Calculated ionisation energy, band gap and electron affinity for films with (110) faces

For 17 films with (110) faces, the ionisation energy, band gap and electron affinity were obtained from PBEsol calculations carried out in GPAW with local orbitals, and the results are compiled below.

```
crystal,crystal structure,film,ionisation energy (eV),band gap (eV),electron affinity (eV)
MgSe(110),zinc blende,8.4 Å,6.4,2.7,3.66
SiS2(110),I-42d,7.6 Å,6.4,2.3,4.11
ZnS(110),–,"10 Å, S at the surface",6.1,2.4,3.64
CdS(110),–,"10 Å, S at the surface",6.0,1.6,4.44
BeSe(110),zinc blende,9.1 Å,6.0,4.2,1.80
Hg2SeS(110),–,"9 Å, S at the surface",5.6,0.6,4.94
AgCl(110),rock salt,9.6 Å,5.4,0.8,4.66
HgSe(110),–,"9 Å, Se at the surface",5.3,0.6,4.67
CuInS2(110),I-42d,3.9 Å,5.3,1.5,3.80
MgCdS2(110),P4/mmm,13.3 Å,4.9,0.2,4.75
InAs(110),zinc blende,8.6 Å,4.8,0.9,3.91
HgTe(110),zinc blende,9.2 Å,4.8,0.7,4.14
GeSe2(110),Pa-3,4.8 Å,4.8,0.8,3.98
Si(110),diamond,"5.8 Å, H-capped",4.8,1.5,3.28
Ge2SnPb3Te6(110),–,"10 Å, Ge at the surface",4.5,0.4,4.13
GaSb(110),zinc blende,8.6 Å,4.4,0.6,3.84
SnPbTe2(110),–,"10 Å, Sn at the surface",4.0,0.3,3.75
```

A larger band gap is generally accompanied by a higher ionisation energy, although the trend is not strict. An exception is provided by Si(110) and Hg2SeS(110): Si(110) has the larger band gap (1.5 eV against 0.6 eV), yet its ionisation energy is lower (4.8 eV against 5.6 eV). A similar exception is presented by InAs(110) and HgSe(110). For InAs(110), a larger band gap was calculated (0.9 eV, compared with 0.6 eV for HgSe(110)), but the ionisation energy obtained for InAs(110) (4.8 eV) is lower than that of HgSe(110), which amounts to 5.3 eV. The 3 crystals that contain tellurium show a mean ionisation energy of 4.4 eV, compared with 5.4 eV for the remaining ones.